This brief covers 15 point defects in crystals that contain indium. Their maximum gap near the Fermi level, change in volume per atom and distance to the site's neighbours, as listed in the table, were calculated with r2SCAN in VASP.

\begin{tabular}{lrrrrr}
\hline
crystal & crystal structure & defect & max. gap near the Fermi level (eV) & change in volume (\%) & mean distance to neighbours (Å) \\
\hline
Na3In2CoO6 & C2/m & 16.7\% N & 0.36 & 1.449 & 1.8225 \\
ScInN2 & P3m1 & Sn-doped, cell of 36 atoms & 0.90 & 1.662 & 2.0922 \\
ScIn5N6 & R3 & O-doped, cell of 24 atoms & 0.53 & 0.991 & 2.2151 \\
Ga5InN6 & P3m1 & Hg-doped, cell of 36 atoms & 1.03 & 2.108 & 2.2616 \\
GaIn3N4 & Pm & Cd-doped, cell of 32 atoms & 0.35 & 2.134 & 2.2663 \\
InAgSe2 & I-42d & Si-doped, cell of 40 atoms & 0.39 & -0.892 & 2.3266 \\
Sc3InN4 & Pmmm & O-doped, cell of 32 atoms & 0.96 & -0.167 & 2.3516 \\
Al2GaInSe6 & Cm & 25\% Ge & 0.66 & 1.007 & 2.5029 \\
AlGaIn2P4 & P-4m2 & Cd-doped, cell of 32 atoms & 1.56 & 1.307 & 2.5414 \\
Al2In3As5 & Imm2 & Mg-doped, cell of 30 atoms & 0.90 & -0.531 & 2.5737 \\
In5AsP4 & R3m & S-doped, cell of 30 atoms & 0.53 & 1.140 & 2.6576 \\
Al5InAs6 & Cm & Sn-doped, cell of 24 atoms & 0.98 & 2.561 & 2.6646 \\
AlInSbAs & R3m & Ge-doped, cell of 28 atoms & 0.35 & 0.929 & 2.6655 \\
InP & zinc blende & Te-doped, cell of 32 atoms & 0.79 & 1.816 & 2.7441 \\
InAg2BiS4 & Pmn2\_1 & 12.5\% Cl & 1.01 & 2.416 & 2.8585 \\
\hline
\end{tabular}

No clear relation between distance to the site's neighbours and maximum gap near the Fermi level is evident in this table. Separating the table into the 5 crystals that contain nitrogen and the rest gives mean values of distance to the site's neighbours of 2.2374 Å and 2.5357 Å, respectively.